Using SIESTA 5.4.2 with WC, we obtained the density of states near the Fermi level and formation energy of 13 crystals of three elements, listed below.

| crystal | DOS within 0.2 eV of the Fermi level (states/eV per atom) | formation energy (eV/atom) |
|---|---|---|
| ReMoO6 (Pmm2) | 0.160 | −1.8510 |
| ScIn3Pt2 (R3m) | 0.503 | −0.6368 |
| LiAl2Pd (Heusler) | 0.223 | −0.6183 |
| Ta2InC (P6_3/mmc) | 0.403 | −0.4693 |
| LiMg2Pd (Heusler) | 0.396 | −0.4679 |
| Cd3TeSe2 (Immm) | 0.212 | −0.4303 |
| Hf2AlC (Imm2) | 0.589 | −0.3014 |
| TaSbS5 (I4mm) | 0.427 | −0.2066 |
| CoNiGe4 (R-3m) | 0.365 | −0.1626 |
| Ni6SbSe2 (I4mm) | 0.893 | −0.1025 |
| NiRuGe4 (R-3m) | 0.513 | −0.0975 |
| Ni4HgGe (P-6m2) | 0.696 | −0.0534 |
| Ni2AgSn (F-43m) | 0.608 | 0.1525 |

As a general tendency, the formation energy is higher in crystals whose density of states near the Fermi level is higher. For ScIn3Pt2 and Cd3TeSe2 the pattern is reversed: ScIn3Pt2 leads in density of states near the Fermi level (0.503 states/eV per atom against 0.212 states/eV per atom), yet its formation energy is lower (−0.6368 eV/atom against −0.4303 eV/atom). The mean formation energy comes to −0.0527 eV/atom across the 5 crystals that contain nickel, and to −0.6227 eV/atom across the others. At the two ends of the formation energy range sit Ni2AgSn, with 0.1525 eV/atom, and ReMoO6, with −1.8510 eV/atom.